This table gives Debye temperature and Young's modulus for 8 crystals of space group P4/mmm. Calculations done in SIESTA at the WC level. Not computed: mean atomic mass. It is fixed by the formula.

```
crystal,elastic Debye temperature (K),Young's modulus (GPa),mean atomic mass (u)
Mg3BN3,660,138.23,17.96
CaFeO2,617,202.39,31.98
TiGa,450,182.62,58.80
ZrHfN2,576,413.95,74.43
TiIn,357,149.79,81.34
Hf2CN,560,486.46,95.75
Cd2Rh,285,126.57,109.24
LaSnPb2,174,65.13,168.00
```

Debye temperature and mean atomic mass tend to move in opposite directions here. There are exceptions. One case that does not fit: ZrHfN2 against TiGa. The Debye temperature of ZrHfN2 is higher (576 K against 450 K). Its mean atomic mass is higher (74.43 u against 58.80 u). Debye temperature runs from 174 K for LaSnPb2 up to 660 K for Mg3BN3.